Minimum direct gaps of crystals of space group R-3 that contain oxygen

For 16 crystals of space group R-3 that contain oxygen, we calculate the minimum direct gaps with r2SCAN, running the calculations in GPAW 26.7.0, and collect the results in the table below. A prior relaxation with PBEsol fixes the crystal structures used here. One column, the mean atomic mass, stands apart: the formula determines it, not the calculations.

```
crystal,mean atomic mass (u),minimum direct gap (eV)
Li8ZrO6,16.18,5.821
Li8HfO6,22.00,6.344
MgZrB2O6,23.31,4.998
Al3GaO6,24.67,5.583
AlGaO3,28.94,4.973
MgHfB2O6,32.04,5.741
Li2TaNbO6,38.37,3.488
Na2SnTeO6,38.83,1.772
MnSnO3,44.33,0.797
Na2WSnO6,44.45,3.559
Sr2TaAlO6,47.92,4.177
Sr2ScTaO6,49.71,4.169
MgTiBi2O6,58.61,2.944
ZrAg2WO6,58.68,1.775
Sr2LaTaO6,59.11,4.514
TiRuBi2O6,66.29,0.921
```

- Li8HfO6 has the largest minimum direct gap in the table, 6.344 eV, while MnSnO3 has the smallest, 0.797 eV.
- Where the mean atomic mass is higher, the minimum direct gap tends to be smaller.
- The trend does not hold for Sr2LaTaO6 and Na2SnTeO6. The mean atomic mass of Sr2LaTaO6 (59.11 u) exceeds that of Na2SnTeO6 (38.83 u), while the minimum direct gap of Sr2LaTaO6 (4.514 eV) is larger than the 1.772 eV of Na2SnTeO6.
- Similar mean atomic masses do not guarantee similar minimum direct gaps. ZrAg2WO6 has 58.68 u and 1.775 eV, while Sr2LaTaO6 has 59.11 u and 4.514 eV.